Calculated formation energy, Poisson's ratio, Young's modulus and mean nearest-neighbour distance for crystals that contain copper

The table lists formation energy, Poisson's ratio, Young's modulus and mean nearest-neighbour distance for 12 crystals that contain copper, calculated with rVV10 in the unnamed plane-wave code.

```
crystal	structure	formation energy (eV/atom)	Poisson's ratio	Young's modulus (GPa)	mean nearest-neighbour distance (Å)
ZrCu2Cl6	R-3	-1.37	0.325	22.11	2.2851
VCuH4O4	P-1	-1.24	0.348	32.40	1.1784
Cu2SnCl6	R-3	-0.89	0.305	24.12	2.2790
NiCuH4O4	P-1	-0.89	0.286	72.53	1.1878
CoCuH4O4	P-1	-0.87	0.298	65.95	1.1880
CrCoCuS4	P222	-0.52	0.299	37.99	2.1888
CrCu2S4	P-42m	-0.48	0.287	40.85	2.1923
CuH12C4N20F2	P4nc	-0.11	0.268	43.59	1.2194
Cu2C2SN2O	Pm	-0.10	0.349	14.14	1.4206
CoCuSe2	P-4m2	-0.05	0.292	38.84	2.4189
CuH12C4N20Cl2	P4nc	-0.03	0.312	25.70	1.2413
CuC2N3	Cmcm	0.24	0.378	14.26	1.3001
```

The Young's modulus ranges from 14.14 GPa for Cu2C2SN2O to 72.53 GPa for NiCuH4O4. Where the Young's modulus is higher, the Poisson's ratio is usually lower.

VCuH4O4 and Cu2SnCl6 go against this: VCuH4O4 has the higher Young's modulus (32.40 GPa against 24.12 GPa), yet its Poisson's ratio is higher, 0.348 against 0.305. The 5 crystals that contain hydrogen have a mean Young's modulus of 48.03 GPa, the others one of 27.47 GPa. The calculations leave open whether all of these crystals can be made. A few exist only on paper.